# Computed volume per atom and density in crystals of space group R3

For 6 crystals of space group R3 I calculated the volume per atom and density with PET-OMAD-S, using UPET, and the following table sets out the results. Unlike the other values, the mean atomic mass follows from the chemical formula and not from the calculations.

| crystal | mean atomic mass (u) | volume per atom (Å³) | density (g/cm³) |
|---|---|---|---|
| AlB5N6 | 13.76 | 6.575 | 3.474 |
| ScBN2 | 20.95 | 11.593 | 3.000 |
| Si3C | 24.07 | 14.533 | 2.750 |
| Al6AsP5 | 32.64 | 20.842 | 2.600 |
| Si3Ge | 39.22 | 20.594 | 3.163 |
| Sc2TaNbSe6 | 83.76 | 21.552 | 6.454 |

If we sort the table by volume per atom, AlB5N6 comes at one end with 6.575 Å³ and Sc2TaNbSe6 at the other with 21.552 Å³. As a rough rule, the larger the volume per atom, the higher the mean atomic mass, with some exceptions. Not every pair fits. For Al6AsP5 and Si3Ge the volume per atom is 20.842 Å³ and 20.594 Å³, the mean atomic mass 32.64 u and 39.22 u, so Al6AsP5 has the lower mean atomic mass in spite of its larger volume per atom.